# The band gap and mean nearest-neighbour distance of films with (010) faces that contain oxygen

The table below lists the band gap and mean nearest-neighbour distance of 12 films with (010) faces that contain oxygen, all calculated with PBE in CP2K 2026.2.

| crystal | crystal structure | film | band gap (eV) | mean nearest-neighbour distance (Å) |
|---|---|---|---|---|
| Hf3Sn3Se2O10(010) | – | 10 Å, Se at the surface | 0.00 | 2.109 |
| TiO2(010) | Pnma | 3.7 Å | 3.37 | 1.827 |
| TaNO(010) | P2_1/c | 10.1 Å | 0.74 | 1.978 |
| ZrHfTi2O8(010) | Imm2 | 10.1 Å | 1.78 | 1.920 |
| ZrHfO4(010) | Cmmm | 3.5 Å | 0.00 | 2.055 |
| NbWO4(010) | Cmmm | 7.0 Å | 0.00 | 1.958 |
| SiGeO4(010) | Cmmm | 9.2 Å | 1.69 | 1.817 |
| ZrHfS2O2(010) | – | 7 Å, S at the surface | 0.00 | 2.182 |
| Ta2O5(010) | Pmmn | 6.5 Å | 1.87 | 1.927 |
| HfWO4(010) | Cmmm | 3.5 Å | 0.00 | 1.991 |
| HfTiO4(010) | P2_1/m | 5.5 Å | 3.64 | 1.866 |
| NaCo2AgO4(010) | C2/m | 4.3 Å | 0.00 | 1.952 |

Crystals with a larger band gap mostly show a smaller mean nearest-neighbour distance, although not every pair need follow this. The trend does not hold for TaNO(010) and NaCo2AgO4(010). Although the band gap of TaNO(010) is larger (0.74 eV versus 0.00 eV), its mean nearest-neighbour distance (1.978 Å) is larger than that of NaCo2AgO4(010) (1.952 Å). A second exception is Ta2O5(010), which has a larger band gap than SiGeO4(010) (1.87 eV against 1.69 eV), yet its mean nearest-neighbour distance is larger than that of SiGeO4(010) (1.927 Å against 1.817 Å). The mean nearest-neighbour distance is largest for ZrHfS2O2(010) (2.182 Å) and smallest for SiGeO4(010) (1.817 Å).